Crystals that contain tellurium and their maximum zone-centre phonon frequency without LO shift, minimum optical phonon frequency and minimum direct gap

The maximum zone-centre phonon frequency without LO shift, minimum optical phonon frequency and minimum direct gap given here for 14 crystals that contain tellurium are calculated values, obtained with AM05 in SIESTA.

| crystal | structure | max. phonon at Γ, no LO shift (cm⁻¹) | min. optical phonon at Γ (cm⁻¹) | minimum direct gap (eV) |
|---|---|---|---|---|
| Mg3Te2Se | P-3m1 | 291.3 | 65.9 | 1.45 |
| ZnCdTe2 | P-4m2 | 176.3 | 49.1 | 0.90 |
| Mg2TeSe | R3m | 295.1 | 46.0 | 1.83 |
| Pb2TeSe | R-3m | 126.0 | 43.8 | 0.62 |
| Rb2NiTe2 | Immm | 256.0 | 41.2 | 0.43 |
| Zn5TeSe2S2 | I-4m2 | 308.9 | 41.2 | 1.22 |
| Pb3Te2Se | P-3m1 | 129.4 | 39.1 | 0.68 |
| Na2Cd3Te4 | P-43m | 234.0 | 36.7 | 1.04 |
| HgZnTe2 | R3m | 189.5 | 33.6 | 0.33 |
| AgInTe2 | I-42d | 165.2 | 31.6 | 0.16 |
| Pb2TeSe | P3m1 | 120.5 | 28.9 | 1.03 |
| PbTe | NiAs type | 113.9 | 27.5 | 0.26 |
| MgCd3Te2Se2 | P3m1 | 248.8 | 25.4 | 0.61 |
| ZnCd3Te2Se2 | P3m1 | 199.0 | 23.3 | 0.20 |

Among the crystals listed, Mg2TeSe has the largest minimum direct gap, at 1.83 eV, and AgInTe2 the smallest, at 0.16 eV. Crystals with a higher minimum optical phonon frequency tend to have a larger minimum direct gap as well. One departure is seen for Rb2NiTe2, whose minimum optical phonon frequency of 41.2 cm⁻¹ is higher than the 28.9 cm⁻¹ of Pb2TeSe (P3m1), while its minimum direct gap of 0.43 eV is smaller than the 1.03 eV of Pb2TeSe (P3m1). A further exception is formed by Pb2TeSe (R-3m) and Na2Cd3Te4: Pb2TeSe (R-3m) has the higher minimum optical phonon frequency of the two (43.8 cm⁻¹ against 36.7 cm⁻¹), yet its minimum direct gap is smaller than that of Na2Cd3Te4 (0.62 eV against 1.04 eV). The mean minimum direct gap is 1.30 eV among the 3 crystals that contain magnesium and 0.62 eV among the others.